For 9 crystals of space group I4/mmm that contain copper we calculated the lattice parameter a and band gap with AM05 in SIESTA 5.4.2, and the results are gathered in the table below.

| crystal | a (Å) | band gap (eV) |
|---|---|---|
| CsLi2CuO2 | 4.19 | 2.28 |
| Cu2PbS2 | 3.71 | 0.16 |
| CaCu2S2 | 3.64 | 1.02 |
| SrCu2S2 | 3.76 | 0.96 |
| SrCu2Ge2 | 4.22 | 0.00 |
| InCu2 | 3.15 | 0.00 |
| Al3Cu | 3.88 | 0.00 |
| CaCu2Ge2 | 4.09 | 0.00 |
| Hf2Cu | 3.13 | 0.00 |

Of all the crystals in the table, SrCu2Ge2 has the largest lattice parameter a at 4.22 Å, while Hf2Cu has the smallest at 3.13 Å. We could not find any clear connection between the lattice parameter a and the band gap in these crystals. A similar lattice parameter a does not guarantee a similar band gap, as CsLi2CuO2 and SrCu2Ge2 show. Their lattice parameter a values are 4.19 Å and 4.22 Å, but their band gap values are 2.28 eV and 0.00 eV.